**Maximum gap near the Fermi level and maximum atomic spin moment of point defects in crystals that contain oxygen**

For 15 point defects in crystals that contain oxygen I have put together the maximum gap near the Fermi level and maximum atomic spin moment below. None of these numbers are measured. They come from optB88-vdW calculations run in VASP 6.6.1. For the crystal structures, a relaxation with another method, r2SCAN, was done first.

| crystal | crystal structure | defect | max. gap near the Fermi level (eV) | max. spin moment of an atom (μB) |
|---|---|---|---|---|
| Ga3InO6 | Cm | P-doped, cell of 30 atoms | 0.691 | 0.34 |
| MgSiAs2O8 | Amm2 | H interstitial, cell of 25 atoms | 0.981 | 0.21 |
| LaCuO2 | R-3m | 25% Cd | 1.422 | 0.17 |
| RbSO2F | P2_1/m | 12.5% H | 1.837 | 0.35 |
| MgZnO2 | R3m | Zn vacancy, cell of 27 atoms | 2.158 | 0.26 |
| LiNbO3 | R3c | As-doped, cell of 40 atoms | 2.277 | 0.00 |
| HfTiO4 | P2_12_12 | Ga-doped, cell of 24 atoms | 2.676 | 0.16 |
| CaGe2O5 | P-1 | In-doped, cell of 32 atoms | 2.768 | 0.22 |
| ScNbO4 | P2/c | Ge-doped, cell of 48 atoms | 3.237 | 0.25 |
| YTaO4 | P2/c | Y vacancy, cell of 23 atoms | 3.239 | 0.44 |
| LiTaO3 | R3c | Sc-doped, cell of 40 atoms | 3.612 | 0.00 |
| LaAsO4 | I4_1/a | Sn-doped, cell of 24 atoms | 3.819 | 0.11 |
| BaGeB2O6 | R-3 | Ga-doped, cell of 70 atoms | 4.115 | 0.07 |
| ScAlO3 | R3c | 25% Zr | 4.564 | 0.43 |
| YPO4 | I4_1/amd | Y vacancy, cell of 35 atoms | 5.636 | 0.37 |

A similar maximum gap near the Fermi level does not guarantee a similar maximum atomic spin moment. Ge-doped ScNbO4 and the Y vacancy in YTaO4 sit at 3.237 eV and 3.239 eV, yet their maximum atomic spin moment values are 0.25 μB and 0.44 μB. In this table the maximum gap near the Fermi level and the maximum atomic spin moment show no clear relation to each other.